### Calculated net spin moment per atom and density of states near the Fermi level of films that contain germanium

For 12 films that contain germanium, the net spin moment per atom and density of states near the Fermi level come from calculations with r2SCAN in VASP 6.6.1. The table collects them. These calculations start from structures relaxed with a different method, PBEsol.

| crystal | crystal structure | film | net moment per atom (μB) | DOS within 0.2 eV of the Fermi level (states/eV per atom) |
|---|---|---|---|---|
| VMo2Si5Ge(010) | Cm | 9.0 Å | 0.091 | 0.49 |
| VGeSn(010) | Fdd2 | 4.5 Å | 0.127 | 0.65 |
| CoRuSiGe(100) | P2_1 | 9.3 Å | 0.161 | 0.47 |
| Al2Ni9Ge(0001) | P-3m1 | 6.1 Å | 0.310 | 0.82 |
| VGe2(0001) | P6_222 | 10.9 Å | 0.322 | 0.57 |
| Fe5Si2Ge3(10-10) | – | 7 Å, Si at the surface | 1.002 | 0.52 |
| MgMnGe(100) | P4/nmm | 7.7 Å | 1.106 | 0.61 |
| MnRh2Ge(110) | Heusler | 4.3 Å | 1.188 | 0.53 |
| FeGe(001) | P2_13 | 4.6 Å | 1.213 | 0.65 |
| CrFeCoGe(110) | F-43m | 4.0 Å | 1.293 | 1.06 |
| CaMn2Ge2(100) | I4/mmm | 7.9 Å | 1.298 | 0.60 |
| MnPdGe(10-10) | P-62m | 4.1 Å | 1.392 | 0.41 |

No clear link between the net spin moment per atom and the density of states near the Fermi level appears in these results.